Crystals of four elements: density and formation energy

We calculated the density and formation energy of 17 crystals of four elements. The method was PBE, and the program was VASP 6.6.1.

| crystal | structure | density (g/cm³) | formation energy (eV/atom) |
|---|---|---|---|
| SiGeTeS3 | P1 | 3.252 | −0.3475 |
| BaLi2SnSe4 | P-42c | 4.225 | −1.0258 |
| Al3Ga4As4N3 | R3m | 4.630 | −0.2294 |
| Al2In4P3N3 | Cm | 4.766 | −0.1705 |
| Ba2VSbO6 | Pm | 4.834 | −2.2682 |
| Ca4SnPbO8 | P2/m | 5.242 | −2.3226 |
| ZrTi2MoSi4 | Pm | 5.326 | −0.6448 |
| Sb2AsNF | C2/m | 5.339 | −0.3162 |
| Na2Bi2TeS3 | Cm | 5.350 | −0.6720 |
| AlGa3Au2P6 | Cm | 5.386 | −0.1950 |
| Sn2Te2SeS | C2/m | 5.508 | −0.2013 |
| Sc2GaInN4 | Cmmm | 5.931 | −0.8060 |
| HfNbGe2O8 | I-4m2 | 6.407 | −2.2396 |
| Ba3Ti2PbO9 | Cmmm | 6.764 | −2.6248 |
| RbNaAu6S4 | Cm | 7.154 | −0.2858 |
| CoNiSiGe | P4mm | 7.503 | −0.2176 |
| Hf2SiGeSe2 | P-4m2 | 9.130 | −0.9563 |

The data give no sign of a systematic connection between formation energy and density. The density of Hf2SiGeSe2 is the highest in this set, at 9.130 g/cm³. At the other end, SiGeTeS3 has a density of 3.252 g/cm³.